Crystals that contain germanium: density and volume per atom

Below are density and volume per atom of 9 crystals that contain germanium. All values were calculated in Quantum ESPRESSO 7.5 with PBEsol.

| crystal | structure | density (g/cm³) | volume per atom (Å³) |
|---|---|---|---|
| Ru4GeB | P4mm | 10.43 | 12.941 |
| Cr6Ge5P | R32 | 7.46 | 13.093 |
| Cu2Ge | P-62m | 8.15 | 13.568 |
| Ge2SnN4 | Pm | 5.58 | 13.605 |
| Si2GeC | P3m1 | 3.91 | 14.953 |
| TiWGe | P-62m | 10.94 | 15.398 |
| Hf2Ni2SiGe | P-4m2 | 9.94 | 16.006 |
| SnGeSiC | Pmn2_1 | 5.72 | 16.803 |
| CuAgHgGeS4 | Ama2 | 5.62 | 21.172 |

Of all entries, CuAgHgGeS4 has the largest volume per atom and Ru4GeB the smallest volume per atom, at 21.172 Å³ and 12.941 Å³. These entries show no clear dependence of the volume per atom on the density. The density follows from the mean atomic mass in u divided by the volume per atom in Å³, multiplied by 1.6605 to obtain g/cm³. With density values of 5.58 g/cm³ and 5.62 g/cm³, Ge2SnN4 and CuAgHgGeS4 are close, yet their volume per atom differs clearly: 13.605 Å³ against 21.172 Å³.